# Results for crystals of space group C2/m that contain tellurium: density and volume per atom

Listed here are density and volume per atom for 10 crystals of space group C2/m that contain tellurium. They were obtained from calculations with VASP at the PBE level. Unlike the other columns, the mean atomic mass is obtained from the formula and not computed.

| crystal | density (g/cm³) | volume per atom (Å³) | mean atomic mass (u) |
|---|---|---|---|
| SrIn2Te2S2 | 4.62 | 32.7 | 90.94 |
| NaTe2 | 4.54 | 33.9 | 92.73 |
| TiTe2 | 6.01 | 27.9 | 101.02 |
| AsTe2 | 6.42 | 28.5 | 110.04 |
| NbTe2 | 7.02 | 27.4 | 116.04 |
| MoTe2 | 7.00 | 27.8 | 117.05 |
| GeSn2Te4 | 6.05 | 32.2 | 117.21 |
| Hf3SnTe8 | 6.63 | 35.0 | 139.58 |
| PbTe2 | 7.52 | 34.0 | 154.13 |
| Bi2Te3 | 7.24 | 36.7 | 160.15 |

In general, the mean atomic mass is higher where the density is higher. The relation is a tendency, not a rule. NbTe2 and GeSn2Te4 do not follow this tendency. NbTe2 has the higher density (7.02 g/cm³ against 6.05 g/cm³), but its mean atomic mass (116.04 u) is lower than that of GeSn2Te4 (117.21 u). The volume per atom of GeSn2Te4 is 32.2 Å³, against 27.4 Å³ for NbTe2. This outweighs the heavier atoms of GeSn2Te4, so GeSn2Te4 is the less dense of the two, density being mean atomic mass over volume per atom. PbTe2 has the highest density in this set (7.52 g/cm³). The lowest value is that of NaTe2 (4.54 g/cm³).